### Table of formation energy, effective electron mass, effective hole mass and volume per atom for crystals of space group C2

Listed here are 10 crystals of space group C2 with their formation energy, effective electron mass, effective hole mass and volume per atom. These are calculated values, obtained with PBE in SIESTA 5.4.2, not measurements.

```
crystal        formation energy (eV/atom)  electron mass (mₑ)  hole mass (mₑ)  volume per atom (Å³)
Sb2AsPO10                           −1.19                 0.6            2.43                  13.6
Y4N3F3                              −2.62                 0.6            2.21                  16.2
SiSn3S8                             −0.38                 0.4            0.92                  27.8
Al2GaIn2N5                          −0.70                 0.2            0.44                  12.9
Sc4Se2SO3                           −2.52                 1.8            0.63                  17.0
SiGe2SnS8                           −0.36                 0.5            0.81                  25.6
Si3SnO8                             −2.22                 0.7            3.14                  14.6
ZnCu4HgSi2Se8                       −0.29                 0.1            0.17                  23.3
Si3GeO8                             −2.29                 0.6            2.44                  13.9
Al2GaIn2P5                          −0.43                 0.1            0.24                  23.2
```

The formation energy ranges from −2.62 eV/atom for Y4N3F3 to −0.29 eV/atom for ZnCu4HgSi2Se8. Broadly, the formation energy moves against the effective electron mass: a larger effective electron mass mostly goes with a lower formation energy. Compare SiGe2SnS8 with Al2GaIn2N5: the effective electron mass of SiGe2SnS8 is larger (0.5 mₑ against 0.2 mₑ), while its formation energy is higher (−0.36 eV/atom against −0.70 eV/atom). This runs against the tendency.